## Effective hole mass and band gap of crystals that contain tin

Values: effective hole mass and band gap of 15 crystals that contain tin, obtained from TASK calculations run in GPAW 26.7.0. Each structure was first relaxed with PBEsol.

| crystal | hole mass (mₑ) | band gap (eV) |
|---|---|---|
| Si4GeSn (I-4m2) | 0.161 | 0.67 |
| Si5Sn (P3m1) | 0.188 | 0.48 |
| TiSnO3 (P4mm) | 0.504 | 1.53 |
| ZrTiSn2O6 (I4mm) | 0.546 | 2.19 |
| ZrSnO3 (P4mm) | 0.562 | 2.44 |
| ZrHfSn2O6 (R3m) | 0.880 | 4.05 |
| SiGe2SnO8 (Imm2) | 1.348 | 3.32 |
| SnSiO4 (Cmmm) | 1.398 | 3.92 |
| HfSi2SnO8 (Pmmm) | 1.729 | 3.53 |
| HfSi2SnO8 (Immm) | 1.808 | 4.32 |
| MgZnSn2O6 (R3) | 2.160 | 3.62 |
| MgHfZnSnO6 (R3) | 2.405 | 4.87 |
| BaSn2PbO6 (Imm2) | 2.549 | 2.62 |
| ZnCdSn2O6 (R3) | 2.595 | 2.83 |
| HfZn2SnO6 (R3) | 3.239 | 4.36 |

- Broadly, effective hole mass and band gap rise together, so a larger effective hole mass usually means a larger band gap.
- The trend fails for BaSn2PbO6 against ZrHfSn2O6. With the larger effective hole mass (2.549 mₑ against 0.880 mₑ), BaSn2PbO6 has the smaller band gap (2.62 eV against 4.05 eV).
- ZnCdSn2O6 and SnSiO4 form one more exception, as ZnCdSn2O6 has the larger effective hole mass of the two (2.595 mₑ and 1.398 mₑ) but a smaller band gap (2.83 eV and 3.92 eV).
- For the 4 crystals that contain zinc, the effective hole mass averages 2.600 mₑ. For the others it averages 1.061 mₑ.